Calculated band gaps for crystals of three elements

We calculated the band gaps of 17 crystals of three elements with r2SCAN+rVV10 in the unnamed plane-wave code, and the table collects the results. Unlike the other columns, the mean atomic mass comes directly from the formula, not from the calculations.

```
crystal,band gap (eV),mean atomic mass (u)
Bi2TeSe2 (R-3m),0.97,140.70
GaAl3N4 (P4/mmm),3.20,25.84
TlMnCl3 (Pm-3m),2.09,73.13
HgCr2O4 (spinel),0.74,52.65
K2CO3 (P6_3/mmc),4.14,23.03
AgSbTe2 (R-3m),0.00,121.21
HfTeS (P3m1),0.04,112.72
Ca2ZnN2 (I4/mmm),0.95,34.71
KZnF3 (cubic perovskite),4.62,32.29
BaPtSb (P-6m2),0.00,151.39
Ba2TiO4 (P4/mmm),2.36,55.22
Hf2N2O (Cc),2.83,80.20
CsPbCl3 (cubic perovskite),2.31,89.29
SrSnO3 (Pm-3m),2.30,50.87
YBeCl5 (P4/mmm),2.45,39.31
RbMnF3 (cubic perovskite),2.29,39.48
CsSnBr3 (Pm-3m),0.46,98.27
```

Comparing any two crystals, the one with the higher mean atomic mass usually has the smaller band gap. Hf2N2O and Ca2ZnN2 go against this tendency: Hf2N2O has the higher mean atomic mass (80.20 u against 34.71 u), yet its band gap, 2.83 eV, is larger than that of Ca2ZnN2, 0.95 eV. Averaged over the 3 crystals that contain tellurium, the band gap is 0.34 eV. For the remaining crystals the mean is 2.20 eV.